The following table contains the layer spacing and band gap of 10 sheets that contain tin. None of the values are measured. They were obtained from calculations with rev-vdW-DF2 in VASP.

```
crystal                                form  layer spacing (Å)  band gap (eV)
SnSb2Te2Se2                        2 layers            13.7648          0.000
SnBiSbS4     turned 180°, S over a deeper S            12.6898          0.609
Ge2Sn2TeS3                         2 layers            10.8272          0.258
CdSnTeSe                           4 layers             8.1285          0.000
HgSnS2                             3 layers             7.7046          0.000
W2SnSe2S4                          2 layers             6.1574          0.310
TaSnSe4                            2 layers             6.0336          0.000
SnS2                               3 layers             5.8662          1.377
CoSnCl6                            2 layers             5.8441          0.000
GeSnSeS                            4 layers             5.4725          0.461
```

Knowing the layer spacing of a crystal in this table does not allow a reliable guess at its band gap.